**Values of band gap and elastic constant C44 for crystals of space group R-3m**

The table lists band gap and elastic constant C44 for 7 crystals of space group R-3m. All values were calculated with rev-vdW-DF2 in VASP.

| crystal | band gap (eV) | C44 (GPa) |
|---|---|---|
| MgGa2Se4 | 0.17 | 12.24 |
| SnPbCl4 | 2.26 | 9.60 |
| As2Te2Se | 0.29 | 22.17 |
| As4Se3 | 0.00 | 36.35 |
| As | 0.00 | 42.44 |
| P2Te2Se | 0.23 | 19.82 |
| SnSe2 | 0.30 | 6.12 |

The elastic constant C44 and the band gap tend to run opposite. A higher elastic constant C44 usually comes with a smaller band gap. As2Te2Se and MgGa2Se4 go against this. The elastic constant C44 of As2Te2Se is higher, 22.17 GPa against 12.24 GPa. Yet its band gap is larger, 0.29 eV against 0.17 eV.